**Maximum atomic spin moment, outward shift of the neighbours and defect formation energy across a set of point defects in crystals that contain sulfur**

This table covers 7 point defects in crystals that contain sulfur. For each crystal it gives maximum atomic spin moment, outward shift of the neighbours and defect formation energy. The values come from PBE+D3(BJ) calculations run in VASP 6.6.1.

```
crystal	crystal structure	defect	max. spin moment of an atom (μB)	mean outward shift of neighbours (Å)	defect formation energy (eV)
VWS4	P-6m2	S vacancy (next to 3 V), cell of 23 atoms	0.000	0.19	2.052
HfSnSe3S	P3m1	Sn-on-Se antisite (site 2 of 3), cell of 24 atoms	0.007	0.04	2.566
WMoSeS3	P3m1	Se-on-Mo antisite (next to 6 S), cell of 36 atoms	0.028	0.13	5.857
SbSBr	Pnma	S-on-Br antisite, cell of 24 atoms	0.220	-0.18	1.886
PtSnS4	P2/m	Sn vacancy, cell of 23 atoms	0.251	-0.06	4.588
ZnCdP2S6	C2	P vacancy, cell of 29 atoms	0.360	-0.38	2.712
VMoSe2S2	P3m1	Mo vacancy, cell of 23 atoms	0.698	-0.03	5.774
```

For the S vacancy in VWS4, the outward shift of the neighbours is 0.19 Å. No other crystal in the table reaches this value. At the other end, the P vacancy in ZnCdP2S6 has the smallest outward shift of the neighbours, −0.38 Å. Sorting by outward shift of the neighbours gives a rough picture of the maximum atomic spin moment. Crystals with a larger outward shift of the neighbours mostly have a smaller maximum atomic spin moment. The tendency does not hold for every pair. For the Mo vacancy in VMoSe2S2, the outward shift of the neighbours is larger than for the S-on-Br antisite in SbSBr (−0.03 Å and −0.18 Å), but the maximum atomic spin moment is larger (0.698 μB and 0.220 μB).

The defects are neutral. Their energies refer to atoms exchanged with the pure elements.